# Table: onset of strong absorption and median optical transition energy for crystals of four elements

We ran TASK calculations in VASP on 8 crystals of four elements and collected their onset of strong absorption and median optical transition energy in the table below. We did not relax the structures again here. They come from an earlier relaxation with HSE06.

| crystal | structure | onset of absorption above 10 per μm (eV) | median optical transition energy (eV) |
|---|---|---|---|
| LaYAl2O6 | P4/mmm | 5.87 | 10.71 |
| Ba2TaBiO6 | C2/m | 4.27 | 8.28 |
| Ti2SnPbO6 | I4mm | 3.37 | 7.59 |
| AlGaTeS2 | Imm2 | 3.67 | 7.15 |
| AlGaTeS2 | Pmm2 | 3.74 | 7.15 |
| CuBSeS | I2_12_12_1 | 3.25 | 6.40 |
| MgBeGe2P4 | I-4 | 2.88 | 5.46 |
| Mg4ZnHgAs4 | P3m1 | 2.25 | 4.58 |

Where the median optical transition energy is higher, the onset of strong absorption is usually higher too. Take Ti2SnPbO6 (median optical transition energy 7.59 eV, onset of strong absorption 3.37 eV) and AlGaTeS2 (Pmm2) (median optical transition energy 7.15 eV, onset of strong absorption 3.74 eV). The first has the higher median optical transition energy, but its onset of strong absorption is lower, which goes against the trend. The highest onset of strong absorption belongs to LaYAl2O6, with 5.87 eV, and the lowest onset of strong absorption to Mg4ZnHgAs4, with 2.25 eV.